For 12 crystals that contain hafnium, the density and volume per atom were calculated with SevenNet-l3i5, using SevenNet, and are given in the following table. Mean atomic masses are included for reference. They are fixed by the formula and are not calculated quantities.

<table>
<tr><th>crystal</th><th>structure</th><th>density (g/cm³)</th><th>volume per atom (Å³)</th><th>mean atomic mass (u)</th></tr>
<tr><td>Hf2Al</td><td>I4/mcm</td><td>10.40</td><td>20.43</td><td>128</td></tr>
<tr><td>HfGeTe4</td><td>Cmc2_1</td><td>6.63</td><td>31.79</td><td>127</td></tr>
<tr><td>HfTaC2</td><td>R-3m</td><td>13.45</td><td>11.84</td><td>96</td></tr>
<tr><td>Hf2CN</td><td>Cm</td><td>13.10</td><td>12.13</td><td>96</td></tr>
<tr><td>HfPbO3</td><td>Imma</td><td>10.17</td><td>14.16</td><td>87</td></tr>
<tr><td>Zr3Hf2CN4</td><td>R-3m</td><td>9.50</td><td>12.22</td><td>70</td></tr>
<tr><td>HfNb2C3</td><td>C2/m</td><td>9.41</td><td>11.77</td><td>67</td></tr>
<tr><td>HfCrCN</td><td>R3m</td><td>10.11</td><td>10.54</td><td>64</td></tr>
<tr><td>Zr2HfMoN4</td><td>Pmm2</td><td>9.10</td><td>11.70</td><td>64</td></tr>
<tr><td>Zr3HfC4</td><td>C2/m</td><td>7.96</td><td>13.04</td><td>63</td></tr>
<tr><td>ZrHf2SiO8</td><td>P-4m2</td><td>7.72</td><td>10.83</td><td>50</td></tr>
<tr><td>HfTi3N4</td><td>P4/mmm</td><td>7.68</td><td>10.22</td><td>47</td></tr>
</table>

The volume per atom and the mean atomic mass tend to rise together across the table. A counterexample is provided by Zr3HfC4 and HfTaC2. The volume per atom is 13.04 Å³ for Zr3HfC4 and 11.84 Å³ for HfTaC2, so that of Zr3HfC4 is larger. The mean atomic mass is 63 u for Zr3HfC4 and 96 u for HfTaC2, so that of Zr3HfC4 is lower. The largest volume per atom in the table belongs to HfGeTe4, with 31.79 Å³, and the smallest to HfTi3N4, with 10.22 Å³.